**Films that contain iodine, ionisation energy, band gap and electron affinity**

Below are 11 films that contain iodine with their ionisation energy, band gap and electron affinity. All values were calculated in GPAW 26.7.0 at the HSE06@PBE level. Geometries: taken from a prior relaxation with r2SCAN.

```
crystal         crystal structure    film  ionisation energy (eV)  band gap (eV)  electron affinity (eV)
Rb2SiI5Br(100)               I4mm  15.8 Å                     6.3           1.20                     5.1
Cs2PdI6(100)               I4/mmm   4.4 Å                     6.4           1.74                     4.6
Rb2PtI6(111)                Fm-3m   6.4 Å                     6.1           1.71                     4.4
RbAuI3(100)                  C2/m  11.7 Å                     5.6           1.24                     4.4
BiSI(010)                    Pnma   6.2 Å                     6.1           2.34                     3.8
BiSeI(010)                   Pnma   4.2 Å                     6.6           2.85                     3.8
TlI(110)                CsCl type  14.9 Å                     6.0           2.36                     3.6
CsICl2(10-10)                R-3m   7.2 Å                     6.7           3.33                     3.3
Cs2ZrI6(111)                Fm-3m  13.3 Å                     6.2           3.15                     3.1
InI(010)                     Cmcm  18.6 Å                     5.0           1.92                     3.1
KIO3(11-20)                   R3m   9.2 Å                     6.9           4.35                     2.6
```

- Range of band gap: from 1.20 eV for Rb2SiI5Br(100) up to 4.35 eV for KIO3(11-20).
- On the whole, crystals with a larger band gap have a smaller electron affinity, though not without exception.
- Compare BiSeI(010) with InI(010): BiSeI(010) has the larger band gap (2.85 eV against 1.92 eV) but the larger electron affinity (3.8 eV against 3.1 eV).